Results for crystals that contain niobium: maximum zone-centre phonon frequency without LO shift, shear modulus and Debye temperature

Using UPET 0.3.1 with PET-OMAD-S, I calculated the maximum zone-centre phonon frequency without LO shift, shear modulus and Debye temperature of 11 crystals that contain niobium, as listed below.

| crystal | structure | max. phonon at Γ, no LO shift (cm⁻¹) | shear modulus (GPa) | elastic Debye temperature (K) |
|---|---|---|---|---|
| Ta3Nb3Al2 | R32 | 282 | 57 | 299 |
| NbWMo2 | Heusler | 237 | 91 | 362 |
| TiTaNb2C4 | I-4m2 | 650 | 155 | 624 |
| NbW4 | I4/mmm | 231 | 103 | 325 |
| Ti2NbCN2 | Imm2 | 683 | 162 | 775 |
| NbZn2BiN4 | Pm | 865 | 54 | 373 |
| HfTaNb2N4 | P2/m | 608 | 156 | 551 |
| NbWO4 | Cmmm | 703 | 115 | 550 |
| Nb2CuRu | P4/mmm | 213 | 44 | 292 |
| Hf3Nb2N5 | C2/m | 583 | 138 | 507 |
| Ta2Nb2VN5 | P-6m2 | 624 | 202 | 655 |

There was a general tendency for a higher Debye temperature to go with a higher maximum zone-centre phonon frequency without LO shift. This did not hold for Ta2Nb2VN5 compared with NbZn2BiN4. With a higher Debye temperature of 655 K against 373 K, Ta2Nb2VN5 still had a lower maximum zone-centre phonon frequency without LO shift, 624 cm⁻¹ against 865 cm⁻¹. The comparison of TiTaNb2C4 with NbWO4 was one more case that did not follow the trend. The Debye temperature was higher for TiTaNb2C4, at 624 K compared with 550 K for NbWO4, yet the maximum zone-centre phonon frequency without LO shift of TiTaNb2C4 was lower, at 650 cm⁻¹ compared with 703 cm⁻¹. Averaged over the 5 crystals that contain nitrogen, the maximum zone-centre phonon frequency without LO shift was 673 cm⁻¹. For the others the mean was 386 cm⁻¹.